Crystals of three elements: band gaps

We calculate the band gaps of 13 crystals of three elements with LDA in ABINIT and collect the values in the table below. The calculations start from structures already relaxed with PBE+D3(BJ). The mean atomic mass does not come from the calculations. It follows from the formula.

```
crystal  structure  mean atomic mass (u)  band gap (eV)
TiPbI6          R3                127.06            0.8
HfSeS         P3m1                 96.51            0.4
TiPbBr6         R3                 91.81            1.4
GaInSe2         Pm                 85.62            0.2
W3MoS8        Pmm2                 75.33            0.7
In2PN        P-6m2                 68.66            0.0
WMoS4           Cm                 68.01            0.8
WMoS4        P-3m1                 68.01            0.7
TaBiCl8         P2                 67.35            2.2
SiPbCl6         C2                 56.00            3.3
AlInS3          Cm                 47.60            1.0
VMoS4        P-6m2                 45.86            0.0
Al2SeS       P-6m2                 41.25            1.2
```

Knowing the mean atomic mass tells us little about the band gap here.